**Results for crystals of space group P422 that contain oxygen: lattice parameter c and mean nearest-neighbour distance**

For 8 crystals of space group P422 that contain oxygen, we calculated the lattice parameter c and mean nearest-neighbour distance with MACE-MPA-0, using MACE 0.3.16. The results are collected in the table below. The mean atomic mass needs no calculation beyond the formula of each crystal.

| crystal | c (Å) | mean nearest-neighbour distance (Å) | mean atomic mass (u) |
|---|---|---|---|
| ZrHfGe2O8 | 4.78 | 1.877 | 45 |
| HfNbGe2O8 | 4.77 | 1.884 | 45 |
| ZrHfTi2O8 | 4.93 | 1.940 | 41 |
| HfTi2VO8 | 4.87 | 1.940 | 38 |
| HfTi2GeO8 | 4.86 | 1.942 | 40 |
| HfTi2NbO8 | 4.90 | 1.944 | 41 |
| HfTi2MoO8 | 4.93 | 1.946 | 42 |
| ZrHfNb2O8 | 5.10 | 2.028 | 49 |

- The lattice parameter c and the mean nearest-neighbour distance largely go together in this set: a larger lattice parameter c usually comes with a larger mean nearest-neighbour distance.
- One exception is given by ZrHfTi2O8 and HfTi2GeO8: the lattice parameter c is larger for ZrHfTi2O8 (4.93 Å) than for HfTi2GeO8 (4.86 Å), while the mean nearest-neighbour distance is smaller for ZrHfTi2O8 (1.940 Å) than for HfTi2GeO8 (1.942 Å).
- At the top end of the lattice parameter c values sits ZrHfNb2O8 with 5.10 Å. At the bottom end is HfNbGe2O8 with 4.77 Å.
- Splitting the table, we find a mean lattice parameter c of 4.80 Å for the 3 crystals that contain germanium and of 4.95 Å for all others.